# Crystals of space group P-4m2 that contain arsenic: density and mean nearest-neighbour distance

I ran PBE calculations in VASP for 11 crystals of space group P-4m2 that contain arsenic, and the table gives the resulting density and mean nearest-neighbour distance. Note that the mean atomic mass column comes from the chemical formula, not from the calculations.

```
crystal       density (g/cm³)  mean atomic mass (u)  mean nearest-neighbour distance (Å)
LiTlSnAs2               5.308                 95.97                                 2.81
Ba3Hf3Al2As2            5.218                115.13                                 2.91
Al4BiAs3                4.378                 67.71                                 2.53
In4AsP3                 4.786                 78.39                                 2.60
GaAlAs2                 4.325                 61.64                                 2.48
Li2Zn2AsP               4.135                 41.76                                 2.52
ZnGeAs2                 5.080                 71.96                                 2.47
B2BiAs                  7.376                 76.38                                 2.19
Al2AsN                  3.717                 35.72                                 2.10
ZrHfAlAsTe2             7.935                104.47                                 2.86
Mg2CdAs2                4.668                 62.17                                 2.71
```

The density and the mean atomic mass broadly rise together. Crystals with a higher density mostly also have a higher mean atomic mass. This does not hold for B2BiAs and Ba3Hf3Al2As2. Although the density of B2BiAs is higher (7.376 g/cm³ compared with 5.218 g/cm³), its mean atomic mass is lower (76.38 u compared with 115.13 u). Although its atoms are heavier, Ba3Hf3Al2As2 is the less dense of the two. The reason is its larger volume per atom, 36.6 Å³ compared with 17.2 Å³ for B2BiAs, since density is mean atomic mass over volume per atom. The highest density in the table belongs to ZrHfAlAsTe2 (7.935 g/cm³), and the lowest to Al2AsN (3.717 g/cm³).